Results for films with (110) faces: work function and mean nearest-neighbour distance

Using AM05 in SIESTA 5.4.2, we computed the work function and mean nearest-neighbour distance of 12 films with (110) faces. The table summarizes these results.

\begin{tabular}{lrrrr}
\hline
crystal & crystal structure & film & work function (eV) & mean nearest-neighbour distance (Å) \\
\hline
LaCd(110) & – & 11 Å, Cd at the surface & 2.20 & 3.266 \\
CaCdAu2(110) & Heusler & 9.7 Å & 3.02 & 2.916 \\
LiBi(110) & P4/mmm & 4.7 Å & 3.13 & 2.931 \\
Li2HfPd4Sn(110) & – & 9 Å, Hf at the surface & 3.76 & 2.631 \\
TiNi2SiGe2(110) & – & 8 Å, Ti at the surface & 3.82 & 2.336 \\
Li2GaPd4Sn(110) & – & 9 Å, Ga at the surface & 3.88 & 2.573 \\
LiPd2Sn(110) & – & 9 Å, Sn at the surface & 4.06 & 2.627 \\
VNi2SiGe2(110) & – & 8 Å, V at the surface & 4.09 & 2.338 \\
FeNi2SiGe2(110) & – & 8 Å, Fe at the surface & 4.29 & 2.326 \\
NiSiGe(110) & – & 8 Å, Si at the surface & 4.53 & 2.356 \\
AlRu(110) & CsCl type & 10.5 Å & 4.57 & 2.563 \\
MnCoNiPd(110) & Pmm2 & 6.5 Å & 4.66 & 2.432 \\
\hline
\end{tabular}

At 4.66 eV, MnCoNiPd(110) shows the largest work function of the set. LaCd(110) shows the smallest, with 2.20 eV. Crystals with a larger mean nearest-neighbour distance tend to have a smaller work function. The trend is not strict. The trend does not hold for AlRu(110) and TiNi2SiGe2(110). AlRu(110) has a mean nearest-neighbour distance of 2.563 Å, which is larger than the 2.336 Å of TiNi2SiGe2(110). Its work function of 4.57 eV is still larger than the 3.82 eV of TiNi2SiGe2(110). Averaged over the 5 crystals that contain nickel, the work function is 4.28 eV. The other crystals give a mean of 3.52 eV.